This table holds calculated values of band gaps for 9 crystals with the rock-salt structure. The calculations used G0W0@PBE and were run in VASP 6.6.1. All crystals entered the calculations in structures previously relaxed with LDA. The mean atomic mass column is computed from the chemical formula alone.

```
crystal  mean atomic mass (u)  band gap (eV)
CaS                        36           4.00
RbF                        52           9.26
CaSe                       60           3.52
AgCl                       72           2.06
BaO                        77           3.09
SrSe                       83           3.38
CaTe                       84           2.65
BaSe                      108           3.11
PbS                       120           0.49
```

No crystal in the table exceeds the band gap of RbF, and none falls below that of PbS. The table shows a tendency for the mean atomic mass to drop as the band gap rises. An exception appears between BaSe (band gap 3.11 eV, mean atomic mass 108 u) and AgCl (band gap 2.06 eV, mean atomic mass 72 u). The band gap is larger for BaSe, but its mean atomic mass is higher. The band gap decreases throughout the series CaS 4.00 eV, CaSe 3.52 eV, CaTe 2.65 eV, in which only one element changes down a group.